The table below lists the volume per atom and density of 16 crystals of space group Pm-3m that contain indium, calculated with PBE in the unnamed code. The mean atomic mass requires no calculation of the kind reported here, since it is fixed by the chemical formula.

```
crystal,volume per atom (Å³),density (g/cm³),mean atomic mass (u)
Al3InN4,9.8,5.32,31
In2O3,14.2,6.49,56
Ga3InN,17.7,6.33,68
Ga3InP4,18.3,5.08,56
GaIn3P4,20.4,5.49,67
In5P3,23.3,5.95,83
InP,25.3,4.79,73
InBi3O,25.9,9.71,152
ScIn3Rh,25.9,6.30,98
In,29.6,6.43,115
In2As3,29.9,5.04,91
BaIn3P3,31.7,4.30,82
TiIn4,32.2,5.23,101
In4Ge,32.6,5.42,106
In4Sb,34.8,5.55,116
InTe4,40.0,5.19,125
```

With a volume per atom of 40.0 Å³, InTe4 stands at the top of the set. Al3InN4 stands at the bottom, with 9.8 Å³. On the whole, a higher mean atomic mass is accompanied by a larger volume per atom. An exception is InBi3O. Its mean atomic mass (152 u) is higher than that of TiIn4 (101 u), yet its volume per atom, 25.9 Å³, is smaller than the 32.2 Å³ of TiIn4.